I ran PET-OMat-S+D3(BJ) calculations in UPET on 6 crystals of three elements, and the table below collects their mean nearest-neighbour distance, density and isotopically pure lattice thermal conductivity at 300 K.

| crystal | mean nearest-neighbour distance (Å) | density (g/cm³) | lattice thermal conductivity at 300 K, single isotopes (W/(m K)) |
|---|---|---|---|
| GaAlN2 (R3m) | 1.90 | 4.7 | 167.84 |
| CaSb2O6 (P-31m) | 2.05 | 5.2 | 11.58 |
| YInN2 (P-4m2) | 2.21 | 5.7 | 41.25 |
| BeCd3Se4 (P-43m) | 2.40 | 5.5 | 5.04 |
| Al3SbP2 (I-4m2) | 2.43 | 3.2 | 25.22 |
| Zn2CdSe3 (P3m1) | 2.48 | 5.4 | 4.41 |

The largest mean nearest-neighbour distance in the table belongs to Zn2CdSe3, at 2.48 Å, and the smallest to GaAlN2, at 1.90 Å. As a rule, the isotopically pure lattice thermal conductivity at 300 K is lower where the mean nearest-neighbour distance is larger, with some exceptions. Compare YInN2 with CaSb2O6: YInN2 has the larger mean nearest-neighbour distance (2.21 Å versus 2.05 Å), but an isotopically pure lattice thermal conductivity at 300 K (41.25 W/(m K)) that is higher than that of CaSb2O6 (11.58 W/(m K)).